The table lists the formation energy, maximum zone-centre phonon frequency without LO shift and Fermi velocity of 8 crystals of two elements, calculated with SOGGA in VASP 6.6.1.

```
crystal               formation energy (eV/atom)  max. phonon at Γ, no LO shift (cm⁻¹)  mean Fermi velocity (×10⁵ m/s)
Nb3W (Fm-3m)                             -0.0327                                   242                             6.1
CoSn (NiAs type)                         -0.0953                                   232                             3.2
PdSn (NiAs type)                         -0.5714                                   229                             8.8
TaNb3 (Fm-3m)                            -0.0019                                   216                             5.4
PtPb2 (fluorite)                         -0.1247                                   107                             8.8
In2Pt (antifluorite)                     -0.4569                                   143                            11.5
Cd2Pt (antifluorite)                     -0.1059                                   146                            10.3
PtSn (NiAs type)                         -0.6132                                   196                            10.5
```

The highest formation energy here belongs to TaNb3 (-0.0019 eV/atom), and the lowest to PtSn (-0.6132 eV/atom). Crystals with a higher Fermi velocity generally have a lower formation energy, though not without exception. The tendency does not hold for Cd2Pt and PdSn. Although Cd2Pt has a higher Fermi velocity (10.3 ×10⁵ m/s, against 8.8 ×10⁵ m/s for PdSn), its formation energy of -0.1059 eV/atom is higher than the -0.5714 eV/atom of PdSn. With nearly identical Fermi velocity (10.3 ×10⁵ m/s for Cd2Pt, 10.5 ×10⁵ m/s for PtSn), the two crystals still show a clear difference in formation energy: -0.1059 eV/atom and -0.6132 eV/atom respectively. The 3 crystals that contain tin have a mean formation energy of -0.4266 eV/atom. For the remainder the mean is -0.1444 eV/atom.